**Comparing ionisation energy and band gap across films with (11-20) faces**

This table lists the ionisation energy and band gap of 17 films with (11-20) faces. The values were calculated with HSE06@PBE in GPAW. The structures used here come from an earlier relaxation with PBE.

```
crystal,crystal structure,film,ionisation energy (eV),band gap (eV)
Li4CdP2(11-20),R-3m,4.4 Å,4.29,2.0
SiGe(11-20),P3m1,"7.9 Å, H-capped",4.99,1.8
GeSnTeS(11-20),R3m,6.3 Å,5.04,1.0
Al4Ga6Sb5As5(11-20),–,"9 Å, As at the surface",5.11,1.2
Al3B3SbN5(11-20),–,"9 Å, Sb at the surface",5.36,1.9
MgSiN2(11-20),P3m1,9.3 Å,5.66,3.0
CsRbI2(11-20),R-3m,8.1 Å,5.70,4.1
MgGeN2(11-20),P3m1,8.1 Å,5.85,1.9
LaBiS3(11-20),P3m1,4.6 Å,6.00,2.3
GaP(11-20),wurtzite,3.9 Å,6.28,2.8
GaAlP2(11-20),P3m1,3.9 Å,6.37,2.9
SrCaBr4(11-20),R-3m,7.8 Å,6.46,4.6
AlN(11-20),wurtzite,9.4 Å,6.76,4.2
MgBeO2(11-20),P3m1,6.1 Å,6.97,5.1
KCaCO3F(11-20),P-6m2,5.2 Å,6.98,5.5
ZnS(11-20),P6_3mc,3.8 Å,7.08,4.1
Al2O3(11-20),R3m,9.1 Å,8.04,5.0
```

The largest band gap in the table belongs to KCaCO3F(11-20) (5.5 eV). The smallest band gap belongs to GeSnTeS(11-20) (1.0 eV). When the band gap is larger, the ionisation energy is usually higher too. Comparing Li4CdP2(11-20) and Al4Ga6Sb5As5(11-20) shows an exception. The band gap is larger for Li4CdP2(11-20) (2.0 eV) than for Al4Ga6Sb5As5(11-20) (1.2 eV). The ionisation energy, however, is lower for Li4CdP2(11-20) (4.29 eV) than for Al4Ga6Sb5As5(11-20) (5.11 eV). Another case is MgSiN2(11-20) compared with LaBiS3(11-20). Here MgSiN2(11-20) has 3.0 eV for the band gap and LaBiS3(11-20) has 2.3 eV. For the ionisation energy, the value of MgSiN2(11-20) is 5.66 eV and that of LaBiS3(11-20) is 6.00 eV. This means that MgSiN2(11-20) has the larger band gap but a lower ionisation energy. I split the table into two groups. The 3 crystals that contain oxygen have a mean band gap of 5.2 eV. For the rest, the mean is 2.7 eV.